This table collects calculated Fermi velocity, density of states near the Fermi level and volume per atom for 11 crystals that contain calcium. All values come from PBE+D3(BJ) calculations carried out in CP2K.

\begin{tabular}{lrrr}
\hline
crystal & mean Fermi velocity (×10⁵ m/s) & DOS within 0.2 eV of the Fermi level (states/eV per atom) & volume per atom (Å³) \\
\hline
CaO3 (Pmm2) & 6.04 & 0.26 & 10.99 \\
CaSi (NiAs type) & 9.72 & 0.34 & 24.05 \\
BaCaO2 (R-3m) & 1.62 & 0.34 & 25.58 \\
CaGe (Cmcm) & 4.27 & 0.44 & 24.12 \\
CaGa (Cmcm) & 5.59 & 0.45 & 24.74 \\
CaTl (CsCl type) & 9.31 & 0.48 & 28.16 \\
Ca2LiTl (Heusler) & 3.70 & 0.51 & 27.45 \\
Ca2LiIn (Heusler) & 3.74 & 0.55 & 27.59 \\
CaAg (Cmcm) & 5.44 & 0.57 & 26.01 \\
CaSi (rock salt) & 3.11 & 1.89 & 26.83 \\
CaSi (zinc blende) & 1.31 & 3.22 & 38.12 \\
\hline
\end{tabular}

On the whole, the density of states near the Fermi level is higher where the volume per atom is larger. One exception is CaTl: its volume per atom of 28.16 Å³ is larger than the 26.01 Å³ of CaAg, but its density of states near the Fermi level, 0.48 states/eV per atom, is lower than that of CaAg, 0.57 states/eV per atom. A further exception is found in Ca2LiIn and CaSi (rock salt). Although the volume per atom of Ca2LiIn is larger, at 27.59 Å³ compared with 26.83 Å³, its density of states near the Fermi level (0.55 states/eV per atom) is lower than that of CaSi (rock salt) (1.89 states/eV per atom). Of the crystals listed, CaSi (zinc blende) has the largest volume per atom, at 38.12 Å³, and CaO3 the smallest, at 10.99 Å³.